Here I collect 10 films with (10-10) faces together with their work function, mean nearest-neighbour distance and density of states near the Fermi level. All values come from my own PBE calculations in GPAW 26.7.0.

| crystal | crystal structure | film | work function (eV) | mean nearest-neighbour distance (Å) | DOS within 0.2 eV of the Fermi level (states/eV per atom) |
|---|---|---|---|---|---|
| Ta4Nb2C3(10-10) | – | 8 Å, Nb at the surface | 3.3 | 2.1515 | 0.8 |
| CaGa2(10-10) | P6_3/mmc | 3.9 Å | 3.4 | 2.7077 | 0.7 |
| Hf(10-10) | – | 11 Å, Hf at the surface | 3.9 | 3.1015 | 1.3 |
| V2AlC(10-10) | P6_3/mmc | 7.6 Å | 4.0 | 2.1632 | 0.9 |
| TiTaB2(10-10) | R-3m | 5.6 Å | 4.0 | 2.0819 | 0.5 |
| GaSn(10-10) | NiAs type | 7.6 Å | 4.1 | 2.7483 | 0.5 |
| TaVC2(10-10) | R-3m | 4.4 Å | 4.5 | 1.9878 | 0.6 |
| GaSe(10-10) | NiAs type | 13.1 Å | 4.8 | 2.7092 | 0.4 |
| PtTe2(10-10) | CdI2 type | 7.0 Å | 4.9 | 2.6647 | 0.2 |
| SiC(10-10) | NiAs type | 12.4 Å | 5.9 | 2.0116 | 0.4 |

Knowing the work function of a crystal in this table tells us little about its mean nearest-neighbour distance. I find the largest mean nearest-neighbour distance for Hf(10-10), at 3.1015 Å, and the smallest for TaVC2(10-10), at 1.9878 Å.